## Table of maximum gap near the Fermi level and defect formation energy: lithium interstitials in crystals that contain oxygen

Here you will find 10 lithium interstitials in crystals that contain oxygen together with their maximum gap near the Fermi level and defect formation energy. Every value comes from a PBE calculation run in the unnamed code.

\begin{tabular}{lrrrr}
\hline
crystal & crystal structure & defect & max. gap near the Fermi level (eV) & defect formation energy (eV) \\
\hline
Al2O3 & C2/m & Li interstitial, cell of 31 atoms & 4.4 & 3.16 \\
LiSiNO & Pca2\_1 & Li interstitial, cell of 33 atoms & 4.5 & 2.72 \\
CaO & I4/mmm & Li interstitial, +3\% biaxial strain in the (001) plane, cell of 33 atoms & 3.6 & 2.60 \\
MgZnCdO3 & P3m1 & Li interstitial, cell of 25 atoms & 0.9 & 1.44 \\
ZnCr2O4 & I4\_1/amd & Li interstitial, cell of 29 atoms & 1.2 & 1.25 \\
Al3InO6 & R3 & Li interstitial, cell of 41 atoms & 3.3 & 0.95 \\
ZnSb2O4 & P4\_2/mbc & Li interstitial, cell of 29 atoms & 2.0 & 0.11 \\
Li2TaNbO6 & R3 & Li interstitial, cell of 41 atoms & 3.1 & -0.36 \\
GaInO3 & C2/m & Li interstitial, cell of 31 atoms & 1.4 & -0.84 \\
AlFe2BiO6 & R3 & Li interstitial, cell of 41 atoms & 0.3 & -1.65 \\
\hline
\end{tabular}

- Crystals with a larger maximum gap near the Fermi level tend to have a higher defect formation energy as well, though not in every case.
- The trend does not hold for the Li interstitial in Li2TaNbO6 and the Li interstitial in MgZnCdO3. The Li interstitial in Li2TaNbO6 has a larger maximum gap near the Fermi level than the Li interstitial in MgZnCdO3 (3.1 eV and 0.9 eV). Its defect formation energy of -0.36 eV is still lower than the 1.44 eV of the Li interstitial in MgZnCdO3.
- The defect formation energy spans from -1.65 eV for the Li interstitial in AlFe2BiO6 up to 3.16 eV for the Li interstitial in Al2O3.

Defect energies are given for neutral defects, with atoms exchanged with the pure elements.